Crystals that contain silver: formation energy and maximum atomic spin moment

The table below lists the formation energy and maximum atomic spin moment of 7 crystals that contain silver, calculated with LDA in SIESTA.

| crystal | formation energy (eV/atom) | max. spin moment of an atom (μB) |
|---|---|---|
| MnAg2SnS4 (I-42m) | -0.36 | 3.8 |
| AgMoP2Se6 (C2) | -0.06 | 2.1 |
| CoAg4 (I4/m) | 0.31 | 1.6 |
| Co5CuAg2 (P3m1) | 0.29 | 1.6 |
| TaCoAgRu (Pmmm) | 0.04 | 0.6 |
| NiAg (WC type) | 0.33 | 0.2 |
| Al2CoAg (P4/mmm) | -0.40 | 0.0 |

NiAg came out with the highest formation energy, 0.33 eV/atom, while Al2CoAg had the lowest formation energy, -0.40 eV/atom. In this table, the formation energy and the maximum atomic spin moment showed no clear relation to each other.